Each row of the table corresponds to one of 9 point defects in crystals that contain lithium and gives its density of states near the Fermi level and maximum shift of a host atom. The values were calculated with r2SCAN using the unnamed code.

<table>
<tr><th>crystal</th><th>crystal structure</th><th>defect</th><th>DOS within 0.4 eV of the Fermi level (states/eV per atom)</th><th>max. shift of a host atom (Å)</th></tr>
<tr><td>LiAlNi4Se8</td><td>F-43m</td><td>Se vacancy (next to 1 Al and 3 Ni), cell of 27 atoms</td><td>0.61</td><td>1.75</td></tr>
<tr><td>LiNi2P2</td><td>I4/mmm</td><td>P vacancy, cell of 24 atoms</td><td>0.52</td><td>0.14</td></tr>
<tr><td>LiMg14Zr</td><td>Amm2</td><td>Mg vacancy (site 1 of 7), cell of 31 atoms</td><td>0.46</td><td>0.04</td></tr>
<tr><td>Li7Mg</td><td>P-6m2</td><td>H interstitial, cell of 49 atoms</td><td>0.40</td><td>0.14</td></tr>
<tr><td>LiMg14Sn</td><td>Amm2</td><td>Li-on-Mg antisite (site 7 of 7), cell of 32 atoms</td><td>0.35</td><td>0.03</td></tr>
<tr><td>Li2In2Ag</td><td>R3m</td><td>Li-on-Ag antisite, cell of 35 atoms</td><td>0.20</td><td>0.16</td></tr>
<tr><td>Li7Sn2</td><td>Cmmm</td><td>Li-on-Sn antisite (next to 13 Li and 1 Sn), cell of 36 atoms</td><td>0.19</td><td>0.16</td></tr>
<tr><td>LiAlSi</td><td>P4/nmm</td><td>Si-on-Al antisite, cell of 24 atoms</td><td>0.14</td><td>0.09</td></tr>
<tr><td>Li4CuAgBi2</td><td>R3m</td><td>Cu vacancy, cell of 31 atoms</td><td>0.09</td><td>0.47</td></tr>
</table>

The densities of states near the Fermi level do not follow the maximum shifts of a host atom in any clear way across this set. Among the crystals listed, the largest maximum shift of a host atom belongs to the Se vacancy in LiAlNi4Se8 (1.75 Å) and the smallest maximum shift of a host atom to the Li-on-Mg antisite in LiMg14Sn (0.03 Å).